### Screening results: linear thermal expansion coefficient at 300 K, transverse speed of sound, Poisson's ratio and shear modulus for crystals of space group P-3m1

This table brings together the linear thermal expansion coefficient at 300 K, transverse speed of sound, Poisson's ratio and shear modulus of 11 crystals of space group P-3m1. The numbers come from calculations with PET-OMAD-S in UPET.

```
crystal   linear thermal expansion at 300 K (×10⁻⁶/K)  transverse speed of sound (km/s)  Poisson's ratio  shear modulus (GPa)
Al3Rh2Ru                                          8.7                              3.69             0.26                111.7
La2SeO2                                          11.3                              2.44             0.28                 37.7
SrCd2P2                                          12.6                              2.56             0.26                 35.3
Sc3Au2Pt                                         14.6                              1.97             0.34                 42.3
SrCd2As2                                         14.8                              2.16             0.27                 28.5
SrMg2Sb2                                         16.6                              2.44             0.23                 25.4
SrCd2Sb2                                         17.1                              1.61             0.33                 16.1
Ca3Tl2Cd                                         22.2                              1.82             0.25                 21.4
Sn3Te2S                                          24.9                              1.92             0.30                 23.1
BaSr2Hg3                                         25.4                              1.42             0.27                 16.2
Li2MgAg3                                         29.1                              1.62             0.36                 16.4
```

- The shear modulus and the linear thermal expansion coefficient at 300 K pull in opposite directions. A higher shear modulus usually means a smaller linear thermal expansion coefficient at 300 K.
- Compare Sn3Te2S with SrCd2Sb2: the shear modulus is higher for Sn3Te2S (23.1 GPa against 16.1 GPa), while the linear thermal expansion coefficient at 300 K is larger (24.9 ×10⁻⁶/K against 17.1 ×10⁻⁶/K).
- Li2MgAg3 stands out with the largest linear thermal expansion coefficient at 300 K in the table (29.1 ×10⁻⁶/K), and Al3Rh2Ru has the smallest linear thermal expansion coefficient at 300 K (8.7 ×10⁻⁶/K).
- In the series SrCd2P2 12.6 ×10⁻⁶/K, SrCd2As2 14.8 ×10⁻⁶/K, SrCd2Sb2 17.1 ×10⁻⁶/K, only one element changes, moving down its group, and the linear thermal expansion coefficient at 300 K rises at every step.
- The shear modulus hardly separates SrCd2Sb2 from BaSr2Hg3 (16.1 GPa against 16.2 GPa), while the linear thermal expansion coefficient at 300 K does, at 17.1 ×10⁻⁶/K and 25.4 ×10⁻⁶/K.